Crystals that contain selenium: formation energy, band gap and minimum optical phonon frequency

Here we look at 6 crystals that contain selenium. Their formation energy, band gap and minimum optical phonon frequency were calculated in VASP with PBEsol, and the table below shows the results. Only the mean atomic mass stands apart here, as it is obtained from the formula and not from the calculations.

| crystal | structure | mean atomic mass (u) | formation energy (eV/atom) | band gap (eV) | min. optical phonon at Γ (cm⁻¹) |
|---|---|---|---|---|---|
| AlGaIn2Se6 | R3 | 80.02 | -0.5383 | 0.00 | 49.32 |
| Bi2Sb2Te3Se3 | C2/m | 128.12 | -0.2354 | 0.00 | 32.27 |
| Rb2GaInSe4 | I-42m | 83.92 | -0.8977 | 1.91 | 59.37 |
| AgAuSe | Cmcm | 127.94 | 0.0736 | 0.00 | 25.34 |
| LiSbSe2 | P3m1 | 71.66 | -0.5290 | 0.38 | 64.87 |
| HgPbTeSe | Pmm2 | 153.59 | -0.1387 | 0.00 | 11.40 |

If you plot the mean atomic mass against the minimum optical phonon frequency, most points follow a falling trend, so a higher minimum optical phonon frequency usually means a lower mean atomic mass. You can see an exception in Bi2Sb2Te3Se3 and AgAuSe: Bi2Sb2Te3Se3 has the higher minimum optical phonon frequency of the two, 32.27 cm⁻¹ compared with 25.34 cm⁻¹, and still its mean atomic mass (128.12 u) is higher than that of AgAuSe (127.94 u). As for the minimum optical phonon frequency, the two ends of the range are marked by LiSbSe2 with 64.87 cm⁻¹ and by HgPbTeSe with 11.40 cm⁻¹.